I used tblite with GFN1-xTB to calculate the maximum gap near the Fermi level and distance to the site's neighbours of 14 phosphorus-doped crystals, and the table lists the results.

```
crystal  crystal structure                                                              defect  max. gap near the Fermi level (eV)  mean distance to neighbours (Å)
GeC               wurtzite                                           P-doped, cell of 48 atoms                                2.82                           1.8453
Si5SnC6               P31m                                           P-doped, cell of 36 atoms                                2.47                           2.2263
SiC7                 P-43m                                           P-doped, cell of 32 atoms                                2.05                           1.9804
Si4SnC5                I-4                                           P-doped, cell of 40 atoms                                1.86                           2.2158
Si5PbC6                 Cm                                           P-doped, cell of 24 atoms                                1.56                           1.9134
BAs            zinc blende                                           P-doped, cell of 54 atoms                                1.28                           2.0081
MoS2              P6_3/mmc   P-doped, +1% biaxial strain in the (0001) plane, cell of 24 atoms                                0.98                           2.5428
PtSeS                    –                                    P-doped, sheet, cell of 36 atoms                                0.71                           2.3518
WMoSe4                Pmma                                           P-doped, cell of 24 atoms                                0.61                           2.4688
WSe2              P6_3/mmc                                           P-doped, cell of 24 atoms                                0.60                           2.4441
Si11Sn                  Cm                                           P-doped, cell of 36 atoms                                0.53                           2.4798
SiGe              wurtzite                                           P-doped, cell of 48 atoms                                0.49                           2.4019
Si7Ge                P-42m  P-doped, +2.4% biaxial strain in the (001) plane, cell of 32 atoms                                0.27                           2.4247
Si5Ge3                Pmm2  P-doped, +1.5% biaxial strain in the (001) plane, cell of 32 atoms                                0.21                           2.3954
```

Among these crystals, the distance to the site's neighbours reaches its maximum of 2.5428 Å for P-doped MoS2 and its minimum of 1.8453 Å for P-doped GeC. A larger distance to the site's neighbours usually goes with a smaller maximum gap near the Fermi level in this table.

Compared with P-doped Si5Ge3, P-doped MoS2 has a larger distance to the site's neighbours, 2.5428 Å against 2.3954 Å. Its maximum gap near the Fermi level, however, is larger: 0.98 eV for P-doped MoS2 and 0.21 eV for P-doped Si5Ge3. Another case I found runs against the trend as well. For P-doped Si5SnC6 the distance to the site's neighbours is 2.2263 Å and for P-doped Si5PbC6 it is 1.9134 Å, so P-doped Si5SnC6 has the larger distance to the site's neighbours. Even so, the maximum gap near the Fermi level of P-doped Si5SnC6, 2.47 eV, is larger than that of P-doped Si5PbC6, 1.56 eV.